**Lithium-doped crystals compared by change in volume per atom and density of states near the Fermi level**

Here we compare change in volume per atom and density of states near the Fermi level for 14 lithium-doped crystals. The values come from calculations with r2SCAN, run in the unnamed plane-wave code.

| crystal | crystal structure | defect | change in volume (%) | DOS within 0.4 eV of the Fermi level (states/eV per atom) |
|---|---|---|---|---|
| Sr2Cu3O5 | Cmmm | Li-doped, cell of 40 atoms | −0.14 | 0.2 |
| Cu3Ge | P6_3/mmc | Li-doped, cell of 24 atoms | 0.13 | 0.3 |
| SrCu2O3 | Cmmm | Li-doped, cell of 36 atoms | −0.40 | 0.3 |
| In4CuAg | I422 | Li-doped, cell of 24 atoms | 1.22 | 0.4 |
| MoN | P6_3mc | Li-doped, cell of 32 atoms | −0.93 | 0.4 |
| W | bcc | Li-doped, cell of 32 atoms | −0.59 | 0.4 |
| GaNi | CsCl type | Li-doped, cell of 32 atoms | 0.57 | 0.4 |
| Mg3Sc2Ru | P4/mmm | Li-doped, cell of 54 atoms | −0.03 | 0.4 |
| MnFe2NiB2 | Fmm2 | Li-doped, cell of 36 atoms | 0.08 | 0.5 |
| CoPtO2 | R-3m | Li-doped, cell of 28 atoms | −0.88 | 0.5 |
| MnPd | CsCl type | Li-doped, cell of 32 atoms | 0.04 | 0.5 |
| Ru | hcp | Li-doped, cell of 36 atoms | −0.22 | 0.8 |
| MgSc | CsCl type | Li-doped, cell of 32 atoms | −0.35 | 1.0 |
| Mg2Sc6O | Fm-3m | Li-doped, cell of 36 atoms | −0.31 | 1.0 |

The largest change in volume per atom belongs to Li-doped In4CuAg (1.22 %). The smallest change in volume per atom belongs to Li-doped MoN (−0.93 %). No clear link between change in volume per atom and density of states near the Fermi level appears here.